None of the values in this table are measured. The shear modulus and elastic constant C33 of these 12 crystals of space group P-6m2 come from SevenNet-0 calculations carried out in SevenNet 0.13.0.

| crystal | shear modulus (GPa) | C33 (GPa) |
|---|---|---|
| Sc2AlGaO6 | 85.88 | 276.36 |
| Ta3V2N5 | 74.92 | 663.13 |
| YAlNi4 | 59.99 | 247.62 |
| Hf4AlGaC2 | 53.32 | 192.38 |
| La2ScGaO6 | 46.91 | 197.80 |
| La2ScFeO6 | 44.31 | 198.53 |
| Zr4AlInC2 | 43.45 | 184.14 |
| Al5Co3Ru2 | 42.33 | 142.13 |
| HfNbMoC | 41.12 | 232.97 |
| InCu2Sb | 15.61 | 115.12 |
| MnZnAl9W | 13.09 | 106.63 |
| LaGaIn | 5.05 | 43.54 |

You will see that elastic constant C33 and shear modulus tend to rise together: where the elastic constant C33 is higher, the shear modulus is mostly higher as well. A counterexample is HfNbMoC, which has a higher elastic constant C33 than Hf4AlGaC2 (232.97 GPa against 192.38 GPa) and still a shear modulus that is lower (41.12 GPa against 53.32 GPa).

These results do not tell us whether each crystal can be made. Some of them exist only as calculations.